For 20 crystals of space group P4/mmm, the volume per atom and maximum zone-centre phonon frequency without LO shift were calculated with PBEsol. The program used was VASP. The table below shows the results.

| crystal | volume per atom (Å³) | max. phonon at Γ, no LO shift (cm⁻¹) |
|---|---|---|
| NaTlI2 | 33.6 | 106.99 |
| YPbBi2 | 28.7 | 107.04 |
| HgSnS2 | 21.8 | 207.18 |
| HgPd | 17.1 | 167.01 |
| TaAu | 17.0 | 152.40 |
| Ga2Ru | 16.6 | 282.85 |
| TaAl3 | 16.4 | 295.32 |
| Ta2WMo3 | 16.1 | 254.66 |
| NbIr | 15.6 | 209.48 |
| SrAuO2 | 14.9 | 555.36 |
| Ba2NbInO6 | 14.2 | 723.92 |
| La2GePbO6 | 14.2 | 679.51 |
| Cs2TaNbO6 | 13.8 | 667.02 |
| SrHf2SnO6 | 13.7 | 792.81 |
| Al2CoAg | 13.6 | 353.99 |
| Ca2TiSnO6 | 12.2 | 844.54 |
| Al5CoNi4 | 11.6 | 373.17 |
| ScAlIn2O6 | 11.4 | 827.52 |
| NiSi | 11.0 | 271.29 |
| ZrGeO4 | 10.1 | 671.04 |

Among these crystals, the volume per atom ranges from 10.1 Å³ for ZrGeO4 to 33.6 Å³ for NaTlI2. As a rule of thumb for this table, the higher the maximum zone-centre phonon frequency without LO shift, the smaller the volume per atom. Not every pair of crystals follows it. Ba2NbInO6 and NiSi do not follow this tendency. Ba2NbInO6 has the higher maximum zone-centre phonon frequency without LO shift (723.92 cm⁻¹ against 271.29 cm⁻¹), but its volume per atom is larger (14.2 Å³ against 11.0 Å³). For the 8 crystals that contain oxygen, the mean volume per atom is 13.1 Å³, compared with 18.3 Å³ for the others.